All distance to the site's neighbours and change in volume per atom values in the following table come from PET-OMAD-S calculations in UPET. The table covers 13 point defects in crystals that contain hafnium.

```
crystal     crystal structure                                                                defect  mean distance to neighbours (Å)  change in volume (%)
HfSiO4                   Cmmm                                            Zr-doped, cell of 24 atoms                            2.065                   0.4
HfTi4N5                  R-3m                                                               6.67% C                            2.098                   0.4
HfSiC2                 P6_3mc  Sb-doped, +0.8% biaxial strain in the (0001) plane, cell of 32 atoms                            2.155                   1.4
Hf2TiN3                  Immm                                                                25% Ta                            2.199                  −1.4
HfNbAlC                 P-3m1                                                                25% Sc                            2.252                   0.5
Hf3CN2                  P-3m1                                                               5.56% B                            2.281                   0.7
HfO2                 P4_2/nmc                      12.5% F, +0.5% biaxial strain in the (001) plane                            2.303                  −1.9
Hf2CN                    R-3m                    6.25% Zr, −0.5% biaxial strain in the (0001) plane                            2.312                   0.2
HfWN2                   P-6m2                                             O-doped, cell of 36 atoms                            2.341                   0.6
Hf5C2N3                  R-3m                                             S-doped, cell of 30 atoms                            2.477                   3.1
ZrHf5N6                  C2/m                                                              8.33% Se                            2.518                   5.7
HfTiSi4                  Amm2                                                              12.5% Al                            2.669                   1.3
HfNb3Al2C2               P3m1                                                                25% Ga                            2.995                  −0.4
```

Sorting the table by distance to the site's neighbours does not bring the change in volume per atom values into any recognizable order. The largest change in volume per atom in the table belongs to ZrHf5N6 with 8.33% Se (5.7 %), the smallest to HfO2 with 12.5% F (−1.9 %).